Crystals that contain germanium: calculated density, transverse speed of sound and volume per atom

The density, transverse speed of sound and volume per atom in this table belong to 8 crystals that contain germanium and result from calculations with PET-OMAD-S in UPET 0.3.1.

```
crystal	structure	density (g/cm³)	transverse speed of sound (km/s)	volume per atom (Å³)
MgGeN2	P3m1	4.328	3.88	11.986
Mg8GePb3	Pm-3m	4.876	2.34	25.222
Ge7C	P-43m	5.503	2.80	19.631
Ba2Ge5Sn	Amm2	6.102	1.82	25.734
GeTe	rock salt	6.480	2.21	25.655
GePbSe2	P4/mmm	7.170	1.89	25.348
Pd2SiGe	Pmn2_1	8.589	2.50	15.155
Al3Ru4Ge	Im-3m	8.818	3.44	13.132
```

The transverse speed of sound ranges from 1.82 km/s for Ba2Ge5Sn up to 3.88 km/s for MgGeN2. In general, a larger volume per atom goes with a lower transverse speed of sound in this table. Ge7C and Pd2SiGe go against the tendency. The volume per atom of Ge7C is larger (19.631 Å³, compared with 15.155 Å³), and still its transverse speed of sound is higher: 2.80 km/s compared with 2.50 km/s.